### Outward shift of the neighbours, defect formation energy and density of states near the Fermi level of point defects in crystals that contain germanium

The table below covers 8 point defects in crystals that contain germanium. The outward shift of the neighbours, defect formation energy and density of states near the Fermi level in it were calculated with PBEsol, using VASP.

| crystal | crystal structure | defect | mean outward shift of neighbours (Å) | defect formation energy (eV) | DOS within 0.4 eV of the Fermi level (states/eV per atom) |
|---|---|---|---|---|---|
| W4Si5Ge3 | Pm | Si-on-W antisite (site 1 of 4), cell of 24 atoms | 0.02 | 4.149 | 0.30 |
| W2Si3Ge | P2/m | Ge-on-Si antisite (next to 1 Ge, 4 Si and 5 W), cell of 24 atoms | 0.02 | 0.744 | 0.17 |
| Zr4GeSb7 | Pm | Sb vacancy (site 2 of 7), cell of 23 atoms | 0.01 | 2.673 | 0.39 |
| Si5Ge6C | P3m1 | Ge-on-Si antisite (site 5 of 5), cell of 36 atoms | 0.04 | 0.047 | 0.09 |
| LiPd2Ge | Heusler | Li vacancy, cell of 31 atoms | -0.04 | 1.307 | 0.48 |
| Si7Ge | R3 | Si vacancy (site 1 of 3), cell of 31 atoms | -0.41 | 1.466 | 0.18 |
| Si4GeSn3 | P3m1 | Ge-on-Si antisite (site 3 of 4), cell of 32 atoms | 0.04 | -0.105 | 0.06 |
| PtGe2 | Pnnm | Pt-on-Ge antisite, cell of 24 atoms | 0.11 | 2.211 | 0.41 |

- There's a tendency here. Where the defect formation energy is higher, the density of states near the Fermi level is usually higher as well.
- Not every crystal fits, though. The Si-on-W antisite in W4Si5Ge3 has a defect formation energy of 4.149 eV against 1.307 eV for the Li vacancy in LiPd2Ge, but its density of states near the Fermi level, at 0.30 states/eV per atom, is lower than the 0.48 states/eV per atom of the Li vacancy in LiPd2Ge.
- For defect formation energy, the two ends are the Si-on-W antisite in W4Si5Ge3 at 4.149 eV and the Ge-on-Si antisite in Si4GeSn3 at -0.105 eV.